The density of states near the Fermi level, work function and surface energy of films with (10-10) faces

We calculated the density of states near the Fermi level, work function and surface energy for 10 films with (10-10) faces with r2SCAN+rVV10 in the unnamed code. The results are given in the table.

| crystal | crystal structure | film | DOS within 0.2 eV of the Fermi level (states/eV per atom) | work function (eV) | surface energy (J/m²) |
|---|---|---|---|---|---|
| MgGa3Ni4(10-10) | R-3m | 5.9 Å | 0.586 | 4.2 | 1.9 |
| MgSc2N(10-10) | P6_3/mmc | 11.1 Å | 0.828 | 3.2 | 1.6 |
| CoS(10-10) | NiAs type | 11.4 Å | 0.703 | 5.3 | 1.0 |
| Ni2Cu7(10-10) | P-31m | 7.5 Å | 0.607 | 4.4 | 2.4 |
| CoRe3(10-10) | P6_3/mmc | 4.6 Å | 0.974 | 4.8 | 3.8 |
| NbN(10-10) | NiAs type | 5.2 Å | 0.688 | 3.7 | 2.7 |
| Ti3Al2Mo(10-10) | P-3m1 | 11.6 Å | 0.647 | 4.0 | 2.6 |
| Nb2Al3Cu(10-10) | P6_3/mmc | 8.8 Å | 0.564 | 4.3 | 2.5 |
| AlNi(10-10) | R-3m | 5.5 Å | 0.687 | 4.5 | 2.1 |
| Y(10-10) | hcp | 15.6 Å | 1.759 | 3.5 | 1.1 |

The surface energy did not follow the density of states near the Fermi level in any clear way here.